### Distance to the site's neighbours and change in volume per atom for a set of antimony-doped crystals that contain lead

The table below lists the distance to the site's neighbours and change in volume per atom of 7 antimony-doped crystals that contain lead, all calculated with LDA in CP2K 2026.2.

| crystal | crystal structure | defect | mean distance to neighbours (Å) | change in volume (%) |
|---|---|---|---|---|
| PbO | P6_3mc | Sb-doped, cell of 32 atoms | 2.10 | -0.9 |
| Si3Ge6SnPb2 | P31m | Sb-doped, cell of 36 atoms | 2.60 | 0.4 |
| Pb2SeS | R-3m | Sb-doped, cell of 28 atoms | 2.85 | -0.4 |
| SnPb2TeSe2 | C2/m | Sb-doped, cell of 30 atoms | 2.94 | 0.9 |
| Pb4Se3S | R-3m | Sb-doped, cell of 32 atoms | 3.01 | 0.3 |
| PbTe | rock salt | Sb-doped, cell of 32 atoms | 3.12 | -0.3 |
| MgPb2 | P-6m2 | Sb-doped, cell of 24 atoms | 3.29 | -0.2 |

The distance to the site's neighbours ranges from 2.10 Å for Sb-doped PbO up to 3.29 Å for Sb-doped MgPb2. For this set of crystals, the change in volume per atom neither rises nor falls in any recognisable way with the distance to the site's neighbours.